Results for single layers: band gap and mean nearest-neighbour distance

The table lists the band gap and mean nearest-neighbour distance of 13 single layers, as calculated at the PBE level with VASP 6.6.1.

```
crystal,band gap (eV),mean nearest-neighbour distance (Å)
V2ReMoS8,0.00,2.361
YCl,0.00,2.781
Sc3BiSb4Te8Se4,0.85,2.871
MgO,2.93,1.999
TiTeS,0.00,2.540
TaInSe2S2,0.43,2.523
Nb3WSe2S6,0.00,2.463
TaSe2,0.00,2.612
Ga2In2Se3S,1.52,2.545
ZrHfSeO5,0.68,1.949
ZnAl2S4,0.00,2.277
Bi2Se2O,1.05,2.609
Hf4Se5S3,0.71,2.599
```

Within this table, the mean nearest-neighbour distance shows no recognisable trend with the band gap.